**Results for crystals that contain molybdenum: formation energy, Fermi velocity and density of states near the Fermi level**

Calculations with PBE in ABINIT 10.8.3 have given us the formation energy, Fermi velocity and density of states near the Fermi level of 8 crystals that contain molybdenum, which are set out in the table below. The column for mean atomic mass is derived from the formulas alone and required no calculation.

| crystal | structure | formation energy (eV/atom) | mean atomic mass (u) | mean Fermi velocity (×10⁵ m/s) | DOS within 0.2 eV of the Fermi level (states/eV per atom) |
|---|---|---|---|---|---|
| TaMo3 | Cmmm | -0.068 | 117.2 | 6.7 | 0.48 |
| RuMo | R-3m | 0.127 | 98.5 | 5.4 | 1.06 |
| TaNbMo | P3m1 | -0.080 | 123.3 | 4.8 | 0.96 |
| RuMo | P-3m1 | 0.118 | 98.5 | 4.3 | 0.93 |
| TiMo3 | Cmmm | -0.061 | 83.9 | 4.3 | 0.90 |
| RuMo | CsCl type | 0.342 | 98.5 | 3.6 | 1.83 |
| NiRu2Mo | P-6m2 | 0.116 | 89.2 | 2.8 | 1.42 |
| AlCu2Mo | F-43m | 0.162 | 62.5 | 2.6 | 0.86 |

The highest Fermi velocity in the table belongs to TaMo3 (6.7 ×10⁵ m/s), and the lowest to AlCu2Mo (2.6 ×10⁵ m/s). On the whole, crystals with a higher Fermi velocity also tend to have a higher mean atomic mass, although the trend is not without exceptions. Against this trend, TiMo3 combines a higher Fermi velocity than RuMo (CsCl type) (4.3 ×10⁵ m/s versus 3.6 ×10⁵ m/s) with a mean atomic mass that is lower (83.9 u versus 98.5 u).